Table of crystals that contain oxygen with minimum direct gaps

Below are 11 crystals that contain oxygen. The columns give their minimum direct gaps. These values come from LDA calculations in FLEUR. The crystal structures were relaxed beforehand with PBEsol. The column for mean atomic mass needs no calculation. It follows directly from the formula.

```json
[
  {"crystal": "CdSnO3", "structure": "R3c", "minimum direct gap (eV)": 0.69, "mean atomic mass (u)": 56},
  {"crystal": "Ce2HfO6", "structure": "P-3m1", "minimum direct gap (eV)": 1.70, "mean atomic mass (u)": 62},
  {"crystal": "ZrO2", "structure": "I4_1/amd", "minimum direct gap (eV)": 4.06, "mean atomic mass (u)": 41},
  {"crystal": "NaNb2AgO6", "structure": "R3", "minimum direct gap (eV)": 2.02, "mean atomic mass (u)": 41},
  {"crystal": "Ga2O3", "structure": "C2/m", "minimum direct gap (eV)": 2.21, "mean atomic mass (u)": 37},
  {"crystal": "RbNbO3", "structure": "Amm2", "minimum direct gap (eV)": 2.92, "mean atomic mass (u)": 45},
  {"crystal": "TiFe2PbO6", "structure": "R3", "minimum direct gap (eV)": 0.56, "mean atomic mass (u)": 46},
  {"crystal": "LaYSc2O6", "structure": "I-42m", "minimum direct gap (eV)": 3.23, "mean atomic mass (u)": 41},
  {"crystal": "SnPbO3", "structure": "P4mm", "minimum direct gap (eV)": 2.07, "mean atomic mass (u)": 75},
  {"crystal": "MgSiO3", "structure": "R-3", "minimum direct gap (eV)": 6.14, "mean atomic mass (u)": 20},
  {"crystal": "MgO", "structure": "wurtzite", "minimum direct gap (eV)": 3.38, "mean atomic mass (u)": 20}
]
```

MgSiO3 has the largest minimum direct gap in the table, at 6.14 eV. TiFe2PbO6 has the smallest, at 0.56 eV. The mean atomic mass mostly falls as the minimum direct gap grows. A few crystals may break this pattern. SnPbO3 and TiFe2PbO6 go against this tendency. SnPbO3 has the larger minimum direct gap, 2.07 eV against 0.56 eV. Yet its mean atomic mass is higher, 75 u against 46 u.